Below are LDA results for 21 crystals that contain germanium. The calculations were run in ABINIT 10.8.3 and give the formation energy, band gap and mean nearest-neighbour distance of each crystal.

```
crystal,structure,formation energy (eV/atom),band gap (eV),mean nearest-neighbour distance (Å)
GeSeS,P3m1,-0.227,0.000,2.455
Li2AuGe,F-43m,-0.554,0.000,2.628
Li2CuGe,F-43m,-0.377,0.000,2.504
V3Ge,Pm-3n,-0.393,0.000,2.398
GeSnPb2,P-4m2,0.244,0.000,2.768
Li2AgGe,F-43m,-0.385,0.000,2.638
Ge3TeSeS,P3m1,-0.208,0.286,2.674
Si5Ge,P3m1,0.006,0.411,2.340
ZrTiGe2O6,P4mm,-2.515,1.401,1.962
ZrTiGe2O6,I4mm,-2.515,1.477,1.934
ZrGe3O8,P2/m,-2.409,1.516,1.896
HfGeO4,Cmmm,-2.927,1.722,1.916
GeSnO4,F-43m,-1.545,2.211,1.742
MgCdGe2O6,R3,-2.124,2.760,1.911
GeCO4,F-43m,-1.263,3.831,1.416
TaAlSiGeO8,I-4m2,-2.867,3.833,1.715
TaAlGe2O8,I-4m2,-2.524,3.939,1.767
Zr2SiGeO8,I-4,-3.237,4.190,1.773
MgGeO3,R-3,-2.507,4.273,1.882
TiGeO4,F-43m,-2.535,4.527,1.733
Mg2SiGeO6,R3,-2.827,5.031,1.833
```

The mean nearest-neighbour distance of GeSnPb2 is the largest in this set, at 2.768 Å. At the other end, GeCO4 has a mean nearest-neighbour distance of 1.416 Å. The band gap generally decreases with increasing mean nearest-neighbour distance. This holds for most, though not necessarily all, of the crystals.

Mg2SiGeO6 and GeCO4 run against this trend. Mg2SiGeO6 has the larger mean nearest-neighbour distance (1.833 Å against 1.416 Å). Yet its band gap is larger, at 5.031 eV against 3.831 eV. The mean nearest-neighbour distance of HfGeO4 (1.916 Å) is close to that of MgGeO3 (1.882 Å). The band gap, however, is 1.722 eV for HfGeO4 and 4.273 eV for MgGeO3.